### Sheets that contain cadmium and their calculated minimum direct gap and mean nearest-neighbour distance

In this exercise we examine 8 sheets that contain cadmium. The table reports their minimum direct gap and mean nearest-neighbour distance, each calculated with PBEsol as implemented in VASP 6.6.1.

```
crystal      minimum direct gap (eV)  mean nearest-neighbour distance (Å)
CdBiSbTe4                      0.834                                2.999
Cd2Sn2P2IBr                    1.003                                2.725
CdGeSe2                        0.302                                2.579
CdSnBi2S6                      1.163                                2.553
Sc2CdSe4                       1.357                                2.547
ZnCdCl4                        4.121                                2.487
CdPb3O4                        2.372                                2.232
Zn3CdO4                        2.216                                1.980
```

The largest mean nearest-neighbour distance in the table belongs to CdBiSbTe4 (2.999 Å), the smallest to Zn3CdO4 (1.980 Å). A general tendency may be observed here: the larger the mean nearest-neighbour distance, the smaller, as a rule, the minimum direct gap. The tendency does not hold in every case. Compare ZnCdCl4 and Zn3CdO4: the former has the larger mean nearest-neighbour distance (2.487 Å against 1.980 Å), but its minimum direct gap is larger (4.121 eV against 2.216 eV).